The table lists the minimum direct gap and ionisation energy of 10 films with (11-20) faces that contain phosphorus. All values were calculated with RPBE in GPAW. Before these calculations, all structures had been relaxed with PBEsol.

```json
[
  {"crystal": "In3AsP2(11-20)", "crystal structure": "P3m1", "film": "8.4 Å", "minimum direct gap (eV)": 1.24, "ionisation energy (eV)": 5.041},
  {"crystal": "AlGa2AsP2(11-20)", "crystal structure": "P3m1", "film": "7.8 Å", "minimum direct gap (eV)": 1.53, "ionisation energy (eV)": 5.198},
  {"crystal": "GaInSbP(11-20)", "crystal structure": "R3m", "film": "8.4 Å", "minimum direct gap (eV)": 1.04, "ionisation energy (eV)": 4.734},
  {"crystal": "Al2Ga4SbAsP4(11-20)", "crystal structure": "–", "film": "8 Å, As at the surface", "minimum direct gap (eV)": 1.30, "ionisation energy (eV)": 5.100},
  {"crystal": "GaAlP2(11-20)", "crystal structure": "R3m", "film": "7.7 Å", "minimum direct gap (eV)": 1.75, "ionisation energy (eV)": 5.541},
  {"crystal": "AlGa2SbP2(11-20)", "crystal structure": "–", "film": "8 Å, Sb at the surface", "minimum direct gap (eV)": 1.28, "ionisation energy (eV)": 4.954},
  {"crystal": "Al2Ga4BiSbP4(11-20)", "crystal structure": "–", "film": "8 Å, Bi at the surface", "minimum direct gap (eV)": 1.26, "ionisation energy (eV)": 4.733},
  {"crystal": "AlGa2Sb2P(11-20)", "crystal structure": "P3m1", "film": "4.2 Å", "minimum direct gap (eV)": 1.61, "ionisation energy (eV)": 5.115},
  {"crystal": "In2SbP(11-20)", "crystal structure": "R3m", "film": "6.6 Å", "minimum direct gap (eV)": 0.61, "ionisation energy (eV)": 4.633},
  {"crystal": "GaBP2(11-20)", "crystal structure": "P3m1", "film": "7.0 Å", "minimum direct gap (eV)": 1.28, "ionisation energy (eV)": 4.990}
]
```

The ionisation energy and the minimum direct gap tend to go together. A higher ionisation energy mostly comes with a larger minimum direct gap. An exception appears with In3AsP2(11-20) and AlGa2SbP2(11-20). Of the two, In3AsP2(11-20) has the higher ionisation energy: 5.041 eV versus 4.954 eV. Its minimum direct gap, however, is smaller: 1.24 eV versus 1.28 eV. Of all crystals in the table, GaAlP2(11-20) has the highest ionisation energy, at 5.541 eV. The lowest ionisation energy belongs to In2SbP(11-20), at 4.633 eV. Consider the 6 crystals that contain antimony. Their ionisation energy averages 4.878 eV. For all other crystals, the average is 5.193 eV.